# Net spin moment per atom and degree of spin polarisation near the Fermi level for a set of crystals that contain copper

Below are the net spin moment per atom and degree of spin polarisation near the Fermi level for 11 crystals that contain copper, calculated with PBEsol as implemented in GPAW. Whether all of these crystals can actually be made is not something these calculations can answer, and some have so far existed only on paper.

```json
[
  {"crystal": "Co2Cu", "structure": "P4/mmm", "net moment per atom (μB)": 1.18, "degree of spin polarisation (%)": 81.0},
  {"crystal": "BaMnCu2", "structure": "P4/mmm", "net moment per atom (μB)": 0.98, "degree of spin polarisation (%)": 31.7},
  {"crystal": "Fe3Cu5", "structure": "P4mm", "net moment per atom (μB)": 0.95, "degree of spin polarisation (%)": 41.5},
  {"crystal": "MnFe2CuGe2", "structure": "P3m1", "net moment per atom (μB)": 0.90, "degree of spin polarisation (%)": 20.5},
  {"crystal": "CoCu", "structure": "C2", "net moment per atom (μB)": 0.82, "degree of spin polarisation (%)": 61.7},
  {"crystal": "Co2CuRu", "structure": "Imm2", "net moment per atom (μB)": 0.76, "degree of spin polarisation (%)": 11.2},
  {"crystal": "FeCuTeSe", "structure": "R3m", "net moment per atom (μB)": 0.67, "degree of spin polarisation (%)": 25.9},
  {"crystal": "AlCoCuIr", "structure": "F-43m", "net moment per atom (μB)": 0.27, "degree of spin polarisation (%)": 63.4},
  {"crystal": "ZnCuO2", "structure": "P-4m2", "net moment per atom (μB)": 0.19, "degree of spin polarisation (%)": 32.1},
  {"crystal": "NiCu", "structure": "CsCl type", "net moment per atom (μB)": 0.10, "degree of spin polarisation (%)": 42.4},
  {"crystal": "ScTiCu2", "structure": "Pmm2", "net moment per atom (μB)": 0.09, "degree of spin polarisation (%)": 24.8}
]
```

Co2Cu has the highest degree of spin polarisation near the Fermi level in the table at 81.0 %, while Co2CuRu has the lowest at 11.2 %. In this table the degree of spin polarisation near the Fermi level and the net spin moment per atom show no clear relation to each other. BaMnCu2 and ZnCuO2 have nearly the same degree of spin polarisation near the Fermi level (31.7 % and 32.1 %), yet their net spin moment per atom differs clearly, at 0.98 μB and 0.19 μB. Splitting the table, the 4 crystals that contain cobalt come to a mean degree of spin polarisation near the Fermi level of 54.3 %, and the others to 31.3 %.